# Calculated values of volume per atom, density and formation energy for crystals of four elements

The volume per atom, density and formation energy shown in the table for 9 crystals of four elements are not measured but computed, using rev-vdW-DF2 as implemented in VASP. The mean atomic mass given in the table is not a result of the calculations but follows directly from the chemical formula.

| crystal | structure | volume per atom (Å³) | density (g/cm³) | mean atomic mass (u) | formation energy (eV/atom) |
|---|---|---|---|---|---|
| GaB7P4N4 | Pmm2 | 12.7 | 2.66 | 20.33 | -0.36 |
| Hf2Si3GeC4 | R3m | 13.7 | 6.83 | 56.19 | -0.07 |
| Sr3As4P2Cl4 | P3m1 | 25.4 | 3.86 | 58.95 | -0.89 |
| NbMoSeS3 | P3m1 | 19.1 | 5.26 | 60.67 | -1.03 |
| MnSnBr2O2 | Pmm2 | 20.1 | 5.02 | 60.91 | -1.29 |
| GePbCO | P3m1 | 16.2 | 7.87 | 76.96 | -0.09 |
| HfMoTe2S2 | P3m1 | 23.3 | 7.05 | 98.96 | -0.79 |
| Hf4Ge3Pb4C5 | P3m1 | 20.9 | 9.03 | 113.79 | 0.63 |
| Hg4SnTeSe4 | R3m | 25.3 | 8.95 | 136.46 | -0.15 |

Hf4Ge3Pb4C5 stands out with a formation energy of 0.63 eV/atom, the highest in the table, while the formation energy of MnSnBr2O2, at -1.29 eV/atom, is the lowest. On the whole, the density and the formation energy rise together: where the density is higher, the formation energy is mostly higher too, with some exceptions. NbMoSeS3 and GaB7P4N4 run against this tendency. NbMoSeS3 has the higher density (5.26 g/cm³ against 2.66 g/cm³), while its formation energy of -1.03 eV/atom is lower than the -0.36 eV/atom of GaB7P4N4. A further exception is Hg4SnTeSe4: its density of 8.95 g/cm³ is higher than the 6.83 g/cm³ of Hf2Si3GeC4, yet its formation energy, -0.15 eV/atom, is lower than that of Hf2Si3GeC4, -0.07 eV/atom. A close similarity in density does not guarantee one in formation energy. Hf4Ge3Pb4C5 (9.03 g/cm³) and Hg4SnTeSe4 (8.95 g/cm³) are a case in point, with a formation energy of 0.63 eV/atom and -0.15 eV/atom.